Calculated transverse speed of sound and elastic constant C12 for crystals of space group I-42d

Here you will find 11 crystals of space group I-42d together with their transverse speed of sound and elastic constant C12. Every value comes from a PET-OMAD-S calculation run in UPET.

\begin{tabular}{lrr}
\hline
crystal & transverse speed of sound (km/s) & C12 (GPa) \\
\hline
TiAlN2 & 4.506 & 164 \\
ZnSiP2 & 3.915 & 65 \\
InAlN2 & 3.653 & 137 \\
AlCuS2 & 3.043 & 73 \\
ZnSiAs2 & 3.042 & 51 \\
NaAlS2 & 2.560 & 28 \\
MgSiAs2 & 2.548 & 45 \\
ZnSiSb2 & 2.421 & 38 \\
In2AsP & 2.345 & 47 \\
ZnBi2S4 & 1.891 & 33 \\
TlCuSe2 & 1.600 & 48 \\
\hline
\end{tabular}

If you sort by elastic constant C12, TiAlN2 comes out on top with 164 GPa, while NaAlS2 sits at the bottom with 28 GPa. There is a general trend in the table for the elastic constant C12 to be higher where the transverse speed of sound is higher. An example that goes the other way: the transverse speed of sound of NaAlS2 (2.560 km/s) is higher than that of TlCuSe2 (1.600 km/s), and still NaAlS2 has a lower elastic constant C12, 28 GPa compared with 48 GPa. The mean elastic constant C12 is 100 GPa for the 4 crystals that contain aluminium and 47 GPa for all the others. In the series ZnSiP2 65 GPa, ZnSiAs2 51 GPa, ZnSiSb2 38 GPa, only one element changes, moving down its group, and the elastic constant C12 falls at each step.